For 10 crystals that contain thallium we computed the band gaps with PBEsol in the unnamed code, and the results are collected in the table. The mean atomic mass in the table is not a result of the calculations but follows directly from the formula.

```json
[
  {"crystal": "TlSe (Pm-3m)", "band gap (eV)": 0.0, "mean atomic mass (u)": 141.68},
  {"crystal": "TlBiTe2 (R-3m)", "band gap (eV)": 0.2, "mean atomic mass (u)": 167.14},
  {"crystal": "TlGaTe2 (I4/mcm)", "band gap (eV)": 0.2, "mean atomic mass (u)": 132.33},
  {"crystal": "Tl2O (R-3m)", "band gap (eV)": 0.4, "mean atomic mass (u)": 141.59},
  {"crystal": "TlMnCl3 (cubic perovskite)", "band gap (eV)": 0.7, "mean atomic mass (u)": 73.13},
  {"crystal": "Tl4HgI6 (P4/mnc)", "band gap (eV)": 1.2, "mean atomic mass (u)": 161.77},
  {"crystal": "TlCl3 (Pnma)", "band gap (eV)": 1.5, "mean atomic mass (u)": 77.68},
  {"crystal": "TlF (NiAs type)", "band gap (eV)": 1.9, "mean atomic mass (u)": 111.69},
  {"crystal": "TlCl (Cmcm)", "band gap (eV)": 2.2, "mean atomic mass (u)": 119.91},
  {"crystal": "TaTlP2O8 (P-3m1)", "band gap (eV)": 3.3, "mean atomic mass (u)": 47.94}
]
```

A smaller band gap is usually found in the crystals with a higher mean atomic mass, although not in every case. The tendency does not hold for Tl4HgI6 and TlGaTe2. The mean atomic mass of Tl4HgI6 is higher, 161.77 u compared with 132.33 u, but its band gap, 1.2 eV, is larger than that of TlGaTe2, 0.2 eV. Another exception appears when TlCl is compared with TlMnCl3. Although TlCl has the higher mean atomic mass of the two (119.91 u versus 73.13 u), its band gap of 2.2 eV is larger than the value of 0.7 eV found for TlMnCl3. Sorted from the largest band gap to the smallest band gap, the list starts with TaTlP2O8 at 3.3 eV and ends with TlSe at 0.0 eV.